### Computed formation energy, volume per atom and band gap on the k-point mesh for a set of crystals of space group P6_3mc

The table lists 8 crystals of space group P6_3mc with their formation energy, volume per atom and band gap on the k-point mesh, calculated with PBE+U in VASP. A gap below 0.1 eV counts as zero.

```
crystal	formation energy (eV/atom)	volume per atom (Å³)	gap on the k-point mesh (eV)
Nd4Eu3Hg3	-0.29	34.38	0.00
Na2Mn3RuO8	-1.77	11.85	0.00
La4Eu3Pd3	-0.46	32.44	0.00
ScMn3ZnO8	-2.26	11.13	0.00
Li2V3TeO8	-2.25	11.20	0.37
Rb6MnO4	-1.35	23.07	0.76
K3Na3CoO4	-1.37	16.84	0.84
CsCrTe2O6	-1.83	19.06	2.75
```

No clear relation between the formation energy and the band gap on the k-point mesh is seen in this table.